### Crystals that contain indium: calculated density and volume per atom

We consider 10 crystals that contain indium. Their density and volume per atom were calculated at the RPBE level with VASP and are listed in the table. The mean atomic mass in the table is not a result of the calculations but follows directly from the formula.

| crystal | structure | density (g/cm³) | mean atomic mass (u) | volume per atom (Å³) |
|---|---|---|---|---|
| HfIn4SiO6 | P312 | 4.6 | 63.5 | 22.7 |
| InAgI2 | P-3m1 | 5.1 | 119.1 | 38.5 |
| InP | rock salt | 5.6 | 72.9 | 21.8 |
| HfIn4SiO6 | C2 | 6.5 | 63.5 | 16.2 |
| InHg | rock salt | 8.4 | 157.7 | 31.3 |
| In3As | Cu3Au type | 6.6 | 104.8 | 26.4 |
| InSb | I-4m2 | 6.7 | 118.3 | 29.3 |
| InP | wurtzite | 4.4 | 72.9 | 27.2 |
| InBi | P4/nmm | 8.3 | 161.9 | 32.3 |
| InP | zinc blende | 4.4 | 72.9 | 27.2 |

The values of the volume per atom span a range between HfIn4SiO6 (C2), at 16.2 Å³, and InAgI2, at 38.5 Å³. A higher mean atomic mass is mostly accompanied by a larger volume per atom in this set, though not in every case. Compared with InP (wurtzite), In3As has a higher mean atomic mass (104.8 u versus 72.9 u) but a volume per atom that is smaller (26.4 Å³ versus 27.2 Å³), contrary to the general tendency. With almost equal mean atomic masses (119.1 u for InAgI2, 118.3 u for InSb), the two crystals still differ distinctly in volume per atom: 38.5 Å³ against 29.3 Å³.